## Calculated mean nearest-neighbour distance, ionisation energy, electron affinity and band gap of films that contain magnesium

For this exercise I calculated the mean nearest-neighbour distance, ionisation energy, electron affinity and band gap of 11 films that contain magnesium with PBEsol, running the unnamed code, and collected the results in the table below.

| crystal | crystal structure | film | mean nearest-neighbour distance (Å) | ionisation energy (eV) | electron affinity (eV) | band gap (eV) |
|---|---|---|---|---|---|---|
| MgCd3Te4(11-20) | R3m | 11.5 Å | 2.766 | 5.4 | 3.84 | 1.5 |
| MgZnTe2(110) | I-42d | 6.7 Å | 2.621 | 5.5 | 3.65 | 1.8 |
| Mg2Zn2TeSe3(11-20) | – | 8 Å, Te at the surface | 2.453 | 5.8 | 3.63 | 2.2 |
| MgHgS2(010) | Cm | 4.1 Å | 2.398 | 6.1 | 3.96 | 2.2 |
| Mg2Zn4Te3S3(010) | Cm | 6.2 Å | 2.365 | 5.8 | 3.41 | 2.4 |
| Mg3Cd2O5(010) | Immm | 4.4 Å | 2.145 | 5.1 | 3.46 | 1.7 |
| Li2MgZrO4(100) | I-4m2 | 10.5 Å | 2.055 | 5.3 | 2.21 | 3.1 |
| MgZnO2(11-20) | R-3m | 6.0 Å | 1.994 | 4.9 | 4.02 | 0.9 |
| MgGeN2(11-20) | P3m1 | 12.8 Å | 1.860 | 4.7 | 4.03 | 0.7 |
| MgVO3(110) | Cmcm | 14.0 Å | 1.792 | 3.9 | 3.45 | 0.4 |
| MgSiN2(11-20) | P3m1 | 10.8 Å | 1.770 | 4.6 | 2.93 | 1.7 |

Of all entries, MgCd3Te4(11-20) has the largest mean nearest-neighbour distance, at 2.766 Å, and MgSiN2(11-20) the smallest, at 1.770 Å. I see a tendency for ionisation energy and mean nearest-neighbour distance to go up together, with some exceptions. Among the exceptions I count MgHgS2(010) and MgCd3Te4(11-20). Here the crystal with the higher ionisation energy, MgHgS2(010) (6.1 eV against 5.4 eV), has the smaller mean nearest-neighbour distance (2.398 Å against 2.766 Å).